For 10 crystals that contain silicon I ran PBE calculations in CP2K to get the net spin moment per atom, degree of spin polarisation near the Fermi level and density of states near the Fermi level. The values are in the table. I took the mean atomic mass from the formula, not from the calculations.

```
crystal         structure  net moment per atom (μB)  degree of spin polarisation (%)  DOS within 0.2 eV of the Fermi level (states/eV per atom)  mean atomic mass (u)
PdRuSi              P-62m                     0.091                             7.45                                                        0.9                 78.52
Ti3Co3Si2Ge           P-6                     0.073                             9.08                                                        0.8                 49.91
Fe3Si               Pm-3n                     1.707                            13.44                                                        0.7                 48.91
Co2Ni2SiGe          P-6m2                     0.165                            16.73                                                        0.7                 55.99
Co2SiGe            P2_1/m                     0.190                            24.54                                                        0.5                 54.65
Fe2Si            P6_3/mmc                     1.218                            36.91                                                        0.9                 46.59
ZrTiCoSi2           I-4m2                     0.253                            42.51                                                        0.8                 50.84
Co2Si        antifluorite                     0.251                            52.20                                                        1.4                 48.65
Mn3FeSi4               R3                     0.378                            59.60                                                        0.7                 41.62
Co3RuSi3Ge             R3                     0.121                            61.70                                                        0.5                 54.34
```

The mean atomic mass and the net spin moment per atom tend to move in opposite directions in this table, although a few rows break the pattern. Co2Ni2SiGe and Ti3Co3Si2Ge do not fit the trend: mean atomic mass 55.99 u against 49.91 u, yet net spin moment per atom 0.165 μB against 0.073 μB, so the net spin moment per atom of Co2Ni2SiGe is larger. There is one more case of this kind. Although the mean atomic mass of Fe3Si (48.91 u) is higher than that of Mn3FeSi4 (41.62 u), the net spin moment per atom of Fe3Si is larger, 1.707 μB compared with 0.378 μB for Mn3FeSi4. I get the smallest net spin moment per atom for Ti3Co3Si2Ge (0.073 μB) and the largest net spin moment per atom for Fe3Si (1.707 μB).